**On the maximum gap near the Fermi level, defect formation energy, maximum shift of a host atom and outward shift of the neighbours of point defects in crystals that contain aluminium**

The following table lists 7 point defects in crystals that contain aluminium together with their maximum gap near the Fermi level, defect formation energy, maximum shift of a host atom and outward shift of the neighbours, values that were obtained from r2SCAN calculations carried out in VASP 6.6.1.

```
crystal     crystal structure                                     defect  max. gap near the Fermi level (eV)  defect formation energy (eV)  max. shift of a host atom (Å)  mean outward shift of neighbours (Å)
AlGaInN3                 P3m1        Al-on-Ga antisite, cell of 24 atoms                                1.29                          −1.9                          0.052                                   0.0
NbAlO4                  I-4m2        Nb-on-Al antisite, cell of 30 atoms                                2.63                           1.6                          0.113                                   0.0
Al2GaInSb4              I-42m        Ga-on-Al antisite, cell of 32 atoms                                0.87                           0.1                          0.010                                   0.0
Al3As2P                  Imm2         As-on-P antisite, cell of 30 atoms                                1.78                           0.2                          0.063                                   0.1
Al2Ga3InP6               Pmm2  P vacancy (site 6 of 6), cell of 23 atoms                                0.55                           3.9                          0.744                                  −0.1
Al2InSb3                 Imm2               In vacancy, cell of 29 atoms                                1.02                           3.0                          0.467                                  −0.3
YAlO3                    Imma                Y vacancy, cell of 39 atoms                                4.60                          13.6                          0.158                                   0.1
```

Looking across the table, the outward shift of the neighbours is mostly larger where the maximum gap near the Fermi level is larger, even if this does not hold for every pair of crystals. The comparison between the Nb-on-Al antisite in NbAlO4 and the As-on-P antisite in Al3As2P does not fit this picture. The maximum gap near the Fermi level of the Nb-on-Al antisite in NbAlO4 is 2.63 eV, larger than the 1.78 eV of the As-on-P antisite in Al3As2P, but the outward shift of the neighbours of the Nb-on-Al antisite in NbAlO4 is smaller, at 0.0 Å compared with 0.1 Å. Averaging the maximum gap near the Fermi level separately gives 0.93 eV for the 4 crystals that contain indium and 3.00 eV for the rest of the table. Within this set, the Y vacancy in YAlO3 has the largest maximum gap near the Fermi level, at 4.60 eV, whereas the P vacancy in Al2Ga3InP6 has the smallest maximum gap near the Fermi level, at 0.55 eV.